8 crystals of space group C2/m with their densities of states near the Fermi level, calculated with PBEsol in VASP. Prior structure relaxation: PBE. Mean atomic mass follows from the formula, not from the calculations.

| crystal | mean atomic mass (u) | DOS within 0.2 eV of the Fermi level (states/eV per atom) |
|---|---|---|
| AlCo2CuO4 | 34.05 | 0.365 |
| Al4Ni3 | 40.57 | 0.506 |
| Fe3Ni4 | 57.47 | 0.982 |
| GaInP2 | 61.62 | 0.568 |
| GaInAs2 | 83.60 | 0.606 |
| Cd2Ni3Sn2 | 91.19 | 0.586 |
| GaInSb2 | 107.02 | 0.419 |
| Pt3Te2Se4 | 128.48 | 0.293 |

Fe3Ni4 tops the table in density of states near the Fermi level with 0.982 states/eV per atom, and Pt3Te2Se4 comes last with 0.293 states/eV per atom. Here, knowing mean atomic mass says little about density of states near the Fermi level. Mean density of states near the Fermi level: 0.691 states/eV per atom for the 3 crystals that contain nickel, 0.450 states/eV per atom for the rest.